# Calculated values of volume per atom, density and refractive index at 589 nm for crystals that contain lutetium

We calculated the volume per atom, density and refractive index at 589 nm of 8 crystals that contain lutetium with PBEsol as implemented in GPAW 26.7.0, and the values are collected in the table. The mean atomic mass column was determined from the composition alone and did not depend on the calculations.

```
crystal    structure  volume per atom (Å³)  mean atomic mass (u)  density (g/cm³)  refractive index at 589 nm
LuYO3           Pnma                 13.27                  62.4             7.80                       2.211
LuYN2          P-3m1                 13.63                  73.0             8.89                       2.876
LaLuO3          Pnma                 14.42                  72.4             8.34                       2.283
Lu3AlN         Pm-3m                 19.21                 113.2             9.78                       4.513
Lu5YAl2N2     I4/mmm                 19.52                 104.6             8.89                       4.368
Lu2YAlN       P4/mmm                 19.84                  96.0             8.03                       4.200
LuY2AlN       P4/mmm                 20.44                  78.8             6.40                       3.939
Lu3ScSb4       Pm-3m                 26.25                 132.1             8.36                       3.601
```

In most cases, a higher refractive index at 589 nm was accompanied by a higher mean atomic mass. For Lu5YAl2N2 and Lu3ScSb4, the relation was reversed: Lu5YAl2N2 had the higher refractive index at 589 nm (4.368, compared with 3.601), yet its mean atomic mass (104.6 u) was lower than that of Lu3ScSb4 (132.1 u).

The calculations say nothing about whether each of these crystals can be prepared. Some have only been proposed in theory.